**Table of minimum direct gaps for crystals of three elements**

This table reports the minimum direct gaps of 10 crystals of three elements, calculated with PBEsol using SIESTA. The geometries used here come from an earlier relaxation with PBE. The mean atomic mass is not a calculated result but follows directly from the chemical formula.

| crystal | structure | mean atomic mass (u) | minimum direct gap (eV) |
|---|---|---|---|
| CsMgCl3 | P6_3/mmc | 52.7 | 5.039 |
| CaWO4 | I4_1/a | 48.0 | 3.905 |
| KBrO3 | R3m | 33.4 | 3.827 |
| TaNbO5 | Pm | 50.6 | 2.274 |
| TiWO5 | Pmc2_1 | 44.5 | 2.196 |
| ScIn3O6 | P-3m1 | 48.5 | 1.138 |
| RuOsAs4 | P2/m | 98.5 | 0.696 |
| Zn3Se2S | Cmcm | 64.4 | 0.634 |
| Pb3Se2S | P-3m1 | 135.3 | 0.443 |
| ZnHgS2 | P3m1 | 82.5 | 0.170 |

- With 5.039 eV, CsMgCl3 shows the largest minimum direct gap in the table, while the smallest minimum direct gap, 0.170 eV, belongs to ZnHgS2.
- Crystals with a higher mean atomic mass tend to have a smaller minimum direct gap.
- This does not hold for CsMgCl3 compared with TiWO5. With a higher mean atomic mass, 52.7 u versus 44.5 u, CsMgCl3 nonetheless has a larger minimum direct gap, 5.039 eV versus 2.196 eV.
- Averaged over the 3 entries that contain sulfur, the minimum direct gap is 0.416 eV, whereas the remaining crystals average 2.725 eV.